Calculated formation energy and volume per atom for 10 crystals of space group R3m are tabulated here. Method: PBE, program: GPAW.

```
crystal    formation energy (eV/atom)  volume per atom (Å³)
ZrTiPb2O6                      -2.375                 13.84
HfTaVC2                        -0.585                 12.66
Ru4GeC3                         0.468                 12.93
BeGeAsP                        -0.158                 19.04
VBC2                            0.403                  8.99
Mg2HfTiO6                      -2.705                 13.17
Mg2BiCl                        -0.568                 27.83
Pd5SnPb                        -0.267                 18.40
Hf7NbC4                        -0.684                 16.34
BiSb7                           0.006                 32.50
```

BiSb7 has the largest volume per atom (32.50 Å³), VBC2 the smallest (8.99 Å³). The formation energy and the volume per atom show no clear relation in this table. Averaged over the 4 crystals that contain carbon, the volume per atom is 12.73 Å³, against 20.80 Å³ for the remaining ones.

With PBE, volumes usually come out slightly too large and densities slightly too small. Caveat: the calculations say nothing on whether all these crystals can be made, and some are paper crystals only.